A computational survey of Young's modulus, longitudinal speed of sound and transverse speed of sound in crystals of four elements

Using PET-MAD-S 1.6 within UPET, we calculated the Young's modulus, longitudinal speed of sound and transverse speed of sound of 9 crystals of four elements. The results are collected in the table. The mean atomic mass is not a computed quantity but follows directly from the chemical formula.

| crystal | structure | Young's modulus (GPa) | longitudinal speed of sound (km/s) | transverse speed of sound (km/s) | mean atomic mass (u) |
|---|---|---|---|---|---|
| Al2In3Sb2P3 | Cm | 76.48 | 4.7 | 2.6 | 73.5 |
| Hf2Ti3NbN6 | C2/m | 341.76 | 6.9 | 3.9 | 56.5 |
| AlCdAgTe3 | Cm | 41.10 | 3.4 | 1.7 | 105.0 |
| Ga3In3Sb2As4 | Cm | 72.35 | 4.1 | 2.3 | 91.4 |
| LuYCuOs | F-43m | 100.31 | 3.7 | 1.8 | 129.4 |
| CsPbIBr2 | Pmn2_1 | 16.33 | 2.1 | 1.1 | 125.4 |
| Tl2SnAs2S6 | P-3 | 37.79 | 3.1 | 1.7 | 79.1 |
| Sn3PbSeS3 | P4/mmm | 70.85 | 3.9 | 2.2 | 92.3 |
| Ga2Cu2Te3S | C2 | 70.24 | 4.1 | 2.2 | 85.2 |

A higher Young's modulus is, for the most part, accompanied by a higher transverse speed of sound. This tendency is not without exceptions. Although LuYCuOs has the higher Young's modulus (100.31 GPa against 72.35 GPa for Ga3In3Sb2As4), its transverse speed of sound of 1.8 km/s is lower than that of Ga3In3Sb2As4, 2.3 km/s. Of all entries, Hf2Ti3NbN6 shows the highest Young's modulus, 341.76 GPa, whereas the Young's modulus of CsPbIBr2, 16.33 GPa, is the lowest. The present calculations do not address whether each of these crystals can be prepared, and certain of them are purely hypothetical.